## Computed mean nearest-neighbour distance and surface energy in films with (10-10) faces that contain copper

Shown below are 12 films with (10-10) faces that contain copper with their mean nearest-neighbour distance and surface energy. All values were calculated with MACE-MPA-0 using MACE.

```
crystal             crystal structure    film  mean nearest-neighbour distance (Å)  surface energy (J/m²)
CuAu5Sn6(10-10)                 P-3m1   7.6 Å                                 2.76                   0.49
CuPd3Sn4(10-10)                 P-3m1  10.7 Å                                 2.69                   0.73
Cu3AuSn4(10-10)                 P-3m1  10.8 Å                                 2.63                   0.58
CuPt(10-10)                      R-3m   3.9 Å                                 2.59                   1.69
Cu(10-10)                    P6_3/mmc   4.5 Å                                 2.52                   1.31
ZnCu(10-10)                      R-3m   5.3 Å                                 2.50                   1.01
Al6Co2CuIr3(10-10)              P-3m1  10.9 Å                                 2.50                   2.07
AlCu(10-10)                      R-3m   4.0 Å                                 2.49                   1.06
NiCu(10-10)                      R-3m   5.7 Å                                 2.45                   1.94
CoCu(10-10)                     P-3m1   4.4 Å                                 2.43                   1.78
GaInCu2O4(10-10)                P-3m1  10.9 Å                                 1.91                   0.53
CuO(10-10)                   wurtzite  10.6 Å                                 1.91                   0.49
```

Grouping the table shows a mean surface energy of 0.60 J/m² among the 3 crystals that contain tin and of 1.32 J/m² among the remainder. The mean nearest-neighbour distance does not follow the surface energy in any clear way for these crystals.